I ran HSE06 calculations in the unnamed code for 8 crystals of space group Fm-3m, and the table gives the lattice parameter a, formation energy and bulk modulus that came out of them.

| crystal | a (Å) | formation energy (eV/atom) | bulk modulus (GPa) |
|---|---|---|---|
| Ba2ZrPdO6 | 8.151 | -2.4280 | 169.82 |
| Nb3W | 6.500 | -0.0171 | 213.06 |
| TiPd7 | 7.803 | -0.4084 | 184.45 |
| Ba2AlRuO6 | 7.866 | -2.3281 | 176.71 |
| NbMo3 | 6.332 | -0.0918 | 264.31 |
| Ni6Cu2C | 7.189 | 0.1131 | 196.45 |
| Au7Sn | 8.352 | -0.0093 | 130.70 |
| BaMnF6 | 8.773 | -3.1190 | 43.72 |

The bulk modulus ranges from 43.72 GPa for BaMnF6 to 264.31 GPa for NbMo3. Sorted by lattice parameter a, the crystals stand in exactly the reverse order of that by bulk modulus, without exception. Averaged over the 3 crystals that contain barium, the bulk modulus is 130.08 GPa, compared with 197.79 GPa for the remaining crystals.